For 10 crystals of the CsCl type, the lattice parameters a were calculated with PBE using VASP, and the results are given in the table. The mean atomic mass is not a result of the calculations but follows directly from the chemical formula.

```
crystal   a (Å)  mean atomic mass (u)
CoSi     2.7796                    44
AsO      2.9048                    45
ZnP      3.1540                    48
ZrF      3.1125                    55
ZnCu     2.9685                    64
KI       4.3453                    83
ErCl     3.5177                   101
LiAu     3.1242                   102
SrHf     3.9933                   133
ZrTa     3.4414                   136
```

Crystals with a higher mean atomic mass tend to have a larger lattice parameter a as well. The tendency does not hold for ZrTa and KI. With a mean atomic mass of 136 u, ZrTa exceeds KI (83 u), but its lattice parameter a, 3.4414 Å, is smaller than that of KI, 4.3453 Å. The largest lattice parameter a in the table is found for KI (4.3453 Å), and the smallest lattice parameter a for CoSi (2.7796 Å).